# Results for crystals of space group P6/mmm: longitudinal speed of sound, density of states at the Fermi level and basal-plane Drude plasma energy

This report covers 6 crystals of space group P6/mmm. For each of them I calculated the longitudinal speed of sound, density of states at the Fermi level and basal-plane Drude plasma energy with PBEsol in VASP 6.6.1, and the table gives the values.

```
crystal  longitudinal speed of sound (km/s)  DOS at the Fermi level (states/eV per atom)  basal-plane Drude plasma energy (eV)
Ti                                    6.508                                        0.930                                   3.3
LaCu5                                 4.374                                        0.648                                   4.0
YCu5                                  4.964                                        0.551                                   4.6
LaGa2                                 4.728                                        0.529                                   4.2
CaCu5                                 4.952                                        0.420                                   5.7
YGa2                                  5.047                                        0.411                                   5.2
```

The longitudinal speed of sound ranges from 4.374 km/s for LaCu5 to 6.508 km/s for Ti. Knowing the longitudinal speed of sound of a crystal here tells me little about its basal-plane Drude plasma energy. The longitudinal speed of sound of YCu5, 4.964 km/s, is close to that of CaCu5, 4.952 km/s. The basal-plane Drude plasma energy is not, since I get 4.6 eV and 5.7 eV.